Calculated band gaps for crystals that contain zirconium

The table below lists the band gaps of 8 crystals that contain zirconium, which I calculated with DD-r2SCANH in the unnamed code. The geometries come from an earlier relaxation with r2SCAN. Unlike the other columns, the mean atomic mass follows directly from the formula.

| crystal | mean atomic mass (u) | band gap (eV) |
|---|---|---|
| ZrO2 (I4_1/amd) | 41.07 | 6.7 |
| ZrO2 (Pca2_1) | 41.07 | 6.2 |
| MgZrN2 (P3m1) | 35.89 | 3.6 |
| ZrSe2 (I-42d) | 83.06 | 2.8 |
| ZrO2 (fluorite) | 41.07 | 5.6 |
| ZrO2 (P2_1/c) | 41.07 | 5.9 |
| BaSrZr2O6 (I-42m) | 50.34 | 6.0 |
| SrZrO3 (I4/mcm) | 45.37 | 6.3 |

In this set, knowing the mean atomic mass of a crystal tells me little about its band gap.